Selected point defects in crystals that contain gallium and their calculated outward shift of the neighbours and maximum shift of a host atom

For 9 point defects in crystals that contain gallium, the outward shift of the neighbours and maximum shift of a host atom given here were obtained from calculations with PET-OMat-S, performed in UPET 0.3.1.

| crystal | crystal structure | defect | mean outward shift of neighbours (Å) | max. shift of a host atom (Å) |
|---|---|---|---|---|
| Ga2O3 | C2/m | Ga vacancy (6-fold site), cell of 29 atoms | 0.205 | 0.4 |
| Sc2AlGaO6 | R3 | Ga-on-Al antisite, cell of 40 atoms | 0.061 | 0.1 |
| AlGa5N6 | Cm | Al-on-Ga antisite (site 1 of 5), cell of 36 atoms | -0.056 | 0.1 |
| GaIn5N6 | P3m1 | N vacancy (site 5 of 6), cell of 35 atoms | -0.053 | 0.1 |
| GaMo6Sb | Pm-3 | Sb vacancy, cell of 31 atoms | -0.090 | 0.1 |
| ScAl2GaO6 | R3 | Al-on-Ga antisite, cell of 40 atoms | -0.061 | 0.1 |
| GaIn2SbAs2 | P3m1 | In-on-As antisite (site 3 of 4), cell of 48 atoms | 0.094 | 0.1 |
| GaTe | – | Ga-on-Te antisite, sheet, cell of 36 atoms | 0.021 | 0.1 |
| AlGaAsP | Pmm2 | Al-on-P antisite, cell of 32 atoms | 0.137 | 0.2 |

Among the crystals in the table, the Ga vacancy in Ga2O3 has the largest outward shift of the neighbours, at 0.205 Å, and the Sb vacancy in GaMo6Sb has the smallest outward shift of the neighbours, at -0.090 Å. The outward shift of the neighbours and the maximum shift of a host atom vary largely in the same direction: a larger outward shift of the neighbours usually coincides with a larger maximum shift of a host atom.